Computed mean nearest-neighbour distance, minimum direct gap and formation energy across crystals of space group Pm that contain oxygen

This table collects 9 crystals of space group Pm that contain oxygen. Their mean nearest-neighbour distance, minimum direct gap and formation energy were calculated with VASP at the PBE level.

```
crystal,mean nearest-neighbour distance (Å),minimum direct gap (eV),formation energy (eV/atom)
In2SiGeO7,1.7703,1.74,-1.852
WSi2PbO8,1.8400,0.68,-2.007
Li5In3O4,1.9316,0.88,-1.249
TaNbO5,1.9336,2.44,-2.773
ZrTi2Pb3O9,2.0211,2.34,-2.385
MgZnCd2O4,2.0531,0.54,-1.512
SrZrTiPbO6,2.0618,2.87,-2.813
Zr3TiSe2O6,2.1110,1.10,-2.687
CaZnCd2O4,2.1149,0.71,-1.558
```

- On the whole, minimum direct gap and formation energy move in opposite directions here: a larger minimum direct gap usually comes with a lower formation energy.
- The trend does not hold for Li5In3O4 and WSi2PbO8. Li5In3O4 has a larger minimum direct gap than WSi2PbO8 (0.88 eV and 0.68 eV). Its formation energy of -1.249 eV/atom is still higher than the -2.007 eV/atom of WSi2PbO8.
- At the upper end of the minimum direct gap range is SrZrTiPbO6, with 2.87 eV. At the lower end is MgZnCd2O4, with 0.54 eV.